**Results for crystals that contain platinum, mean nearest-neighbour distance and Poisson's ratio**

The table lists 16 crystals that contain platinum. For each, the mean nearest-neighbour distance and Poisson's ratio come from SevenNet-0 calculations run in SevenNet.

| crystal | structure | mean nearest-neighbour distance (Å) | Poisson's ratio |
|---|---|---|---|
| Li2PtC2 | P-3m1 | 1.860 | 0.3329 |
| CoPtSi | half-Heusler | 2.396 | 0.4016 |
| CoPdPt6Si8 | Pm | 2.410 | 0.4058 |
| PtAs2 | Pa-3 | 2.483 | 0.4069 |
| MnNi2Pt | Pmm2 | 2.523 | 0.3823 |
| Hf3Pt2Si3 | Cmcm | 2.536 | 0.3970 |
| YFeNi2Pt2 | Amm2 | 2.549 | 0.3656 |
| Fe2NiPt | R-3m | 2.550 | 0.4054 |
| NiCu3PtIr | P3m1 | 2.575 | 0.3699 |
| MnFeCo2Pt4 | Pmm2 | 2.586 | 0.3650 |
| NiPtRu2 | P3m1 | 2.592 | 0.4003 |
| LiCuPt | Imma | 2.612 | 0.3415 |
| Ni2Pt3Ru | C2/m | 2.647 | 0.3958 |
| Mn2PdPt | Pmmm | 2.707 | 0.3941 |
| TaAg2Pt2 | Cm | 2.747 | 0.3898 |
| TiAu3Pt5 | Imm2 | 2.765 | 0.4295 |

TiAu3Pt5 has the highest Poisson's ratio in the table (0.4295). The lowest Poisson's ratio belongs to Li2PtC2 (0.3329). Sorting by mean nearest-neighbour distance does not sort the Poisson's ratio in any recognizable way.